**Computed mean nearest-neighbour distance and band gap across sheets that contain oxygen**

The table below lists the mean nearest-neighbour distance and band gap of 9 sheets that contain oxygen, all calculated with SCAN in VASP.

```
crystal    mean nearest-neighbour distance (Å)  band gap (eV)
GeO                                       1.91          3.015
MgGe3O4                                   1.99          2.558
MgGe2SnO4                                 2.02          2.813
MgGeSn2O4                                 2.05          2.825
MgSn3O4                                   2.06          2.880
SnO2                                      2.09          3.316
SnO                                       2.11          2.456
CdO                                       2.27          0.245
CaO                                       2.34          2.902
```

As for the band gap, the two ends of the range are marked by SnO2 with 3.316 eV and by CdO with 0.245 eV. The band gap and the mean nearest-neighbour distance do not appear to be related in any clear way for these crystals.